**A table of density, volume per atom, formation energy and density of states at the Fermi level for crystals that contain tantalum**

Below are 10 crystals that contain tantalum. For each one the table gives the density, volume per atom, formation energy and density of states at the Fermi level, as calculated with PBE+D3(BJ) in VASP.

```
crystal           density (g/cm³)  volume per atom (Å³)  formation energy (eV/atom)  DOS at the Fermi level (states/eV per atom)
TaSnTe4 (P2/m)               7.66                 29.25                     -0.2073                                         0.44
TaSnSe4 (P2/m)               7.04                 24.21                     -0.5390                                         0.49
Ta2Te3Se (P3m1)              9.42                 24.19                     -0.4319                                         0.84
TaSnSe2S2 (P3m1)             6.71                 21.51                     -0.5359                                         0.49
TaWTe2S2 (P3m1)              8.90                 21.27                     -0.5740                                         0.78
TaMoSe4 (Cm)                 8.11                 20.24                     -0.7361                                         0.53
TaWSe2S2 (P3m1)              8.41                 19.31                     -0.8510                                         0.49
TaPtS4 (P2/m)                7.31                 19.10                     -0.6649                                         0.65
TaS2 (R-3m)                  7.23                 18.76                     -1.1476                                         0.48
Ta2SeO3 (P3m1)               9.46                 14.31                     -1.8263                                         1.35
```

Crystals with a higher density of states at the Fermi level tend to have a higher density as well, though there are exceptions. Exceptions exist. For TaSnSe4, the density of states at the Fermi level is 0.49 states/eV per atom and the density 7.04 g/cm³, for TaSnTe4 they are 0.44 states/eV per atom and 7.66 g/cm³, so the density of states at the Fermi level of TaSnSe4 is higher while its density is lower.

TaPtS4 also breaks the pattern relative to TaWSe2S2. With 0.65 states/eV per atom, its density of states at the Fermi level is higher than the 0.49 states/eV per atom of TaWSe2S2, while its density is lower, at 7.31 g/cm³ compared with 8.41 g/cm³. On average, the density of states at the Fermi level is 0.47 states/eV per atom for the 3 crystals that contain tin, and 0.73 states/eV per atom for the others.